The table below lists the shear modulus, transverse speed of sound and bulk modulus of 16 crystals that contain nitrogen, calculated with PET-OMAD-S in UPET 0.3.1.

```
crystal       structure  shear modulus (GPa)  transverse speed of sound (km/s)  bulk modulus (GPa)
In3AsPN            P3m1                27.59                              2.21                  72
Al6As2PN3          P31m                37.42                              3.31                 106
YGaN2                Cm                45.41                              2.88                 135
Sc4Se3N           Pm-3m                59.83                              3.43                 103
AlGaIn3N5            Cm                66.24                              3.25                 150
InAlN2            I-42d                73.84                              3.65                 162
AlGaIn2N4         P-42m                75.69                              3.53                 158
NaLiSi2Ge2N6         Cm                91.88                              4.83                 150
YSc2AlN4            R3m               126.57                              5.11                 196
Sc5InN6            C2/m               135.62                              5.13                 198
Nb8CN5             C222               136.91                              4.06                 265
Zr2Hf2Ti3N7         R3m               145.31                              4.08                 249
Hf4TiN5            C2/m               153.56                              3.50                 238
Hf2VCN2            P3m1               157.61                              3.68                 249
TiMo3N4           P-6m2               204.01                              4.93                 317
AlB3N4            P-43m               228.15                              8.14                 304
```

The shear modulus ranged from 27.59 GPa for In3AsPN to 228.15 GPa for AlB3N4. There was a general trend in the table for the bulk modulus to be higher when the shear modulus was higher.

An exception to this was found in NaLiSi2Ge2N6 compared with InAlN2: 91.88 GPa against 73.84 GPa for the shear modulus, which is higher for NaLiSi2Ge2N6, but 150 GPa against 162 GPa for the bulk modulus, which is lower for NaLiSi2Ge2N6. The mean shear modulus was 167.63 GPa among the 3 crystals that contain titanium and 97.14 GPa among the rest.